### Crystals of space group Cmmm: calculated minimum direct gaps

Calculations with G0W0@LDA in ABINIT supplied the minimum direct gaps shown here for 14 crystals of space group Cmmm. Structures used here were relaxed beforehand with PBEsol. The mean atomic mass needs no calculation beyond the formula itself.

```
crystal  mean atomic mass (u)  minimum direct gap (eV)
HfSnO4                     60                      4.3
ZrHfO4                     56                      5.5
HfGeO4                     53                      3.6
HfTiO4                     48                      3.9
ZrSnO4                     46                      3.9
NbInO4                     45                      3.5
HfSiO4                     45                      4.0
TiSnO4                     38                      3.4
ZrGeO4                     38                      3.1
SnSiO4                     35                      4.3
ZrTiO4                     34                      3.8
TiGeO4                     31                      2.9
ZrSiO4                     31                      3.4
TiSiO4                     23                      2.9
```

No monotonic trend in minimum direct gap appears down the group: HfSiO4 4.0 eV, HfGeO4 3.6 eV, HfSnO4 4.3 eV. Minimum direct gap and mean atomic mass tend to rise together here: where the minimum direct gap is larger, the mean atomic mass is usually higher too. Consider SnSiO4 and HfGeO4. Although the minimum direct gap of SnSiO4 is larger (4.3 eV against 3.6 eV), its mean atomic mass is lower: 35 u against 53 u. Averaged over the 5 crystals that contain hafnium, the minimum direct gap is 4.3 eV. For the rest, it is 3.5 eV.